The table below lists the formation energy and mean nearest-neighbour distance of 15 crystals that contain germanium, calculated with PBEsol in SIESTA. Note on the columns: the mean atomic mass is obtained from the formula, not from the calculations.

```
crystal             mean atomic mass (u)  formation energy (eV/atom)  mean nearest-neighbour distance (Å)
Lu2GeTe (I-42d)                      138                      -0.468                               2.7567
CdAu2GeTe4 (I-42m)                   136                       0.030                               2.7166
Pt2SiGe (Pmc2_1)                     123                      -0.582                               2.4497
Pt4Si3Ge (R3m)                       117                      -0.528                               2.5003
CaCu2GeTe4 (I-42m)                    94                      -0.273                               2.6666
Ni2PdPtGe4 (Pm)                       89                      -0.382                               2.3984
Ge3Sn (P-3m1)                         84                       0.050                               2.5224
HfTiSiGe (Pmm2)                       82                      -0.541                               2.6314
Ga2CdGeAs4 (I-42m)                    78                      -0.180                               2.4819
Ni2PtRuSi2Ge2 (Pm)                    77                      -0.452                               2.3670
Ti3TaSi3Ge (Pmm2)                     60                      -0.520                               2.5785
Si6GeSn (P-42m)                       45                       0.074                               2.4145
ZnGeO2 (Cmc2_1)                       43                      -1.270                               1.9323
GeC (zinc blende)                     42                       0.422                               1.9906
Si3GeN4O2 (P1)                        24                      -1.496                               1.6947
```

Crystals with a larger mean nearest-neighbour distance tend to have a higher mean atomic mass as well. Compare HfTiSiGe and Pt2SiGe: the mean nearest-neighbour distance is 2.6314 Å for HfTiSiGe and 2.4497 Å for Pt2SiGe, so HfTiSiGe has the larger mean nearest-neighbour distance. Its mean atomic mass, however, is lower: 82 u against 123 u.

Reading down the mean nearest-neighbour distance column, the largest value is that of Lu2GeTe, 2.7567 Å, and the smallest value is that of Si3GeN4O2, 1.6947 Å. Compare Pt2SiGe and Si6GeSn. Their mean nearest-neighbour distances are close (2.4497 Å and 2.4145 Å), while their mean atomic masses are not (123 u and 45 u).

Calculations of this kind do not show whether all of these crystals can be made. Some of them exist only on paper.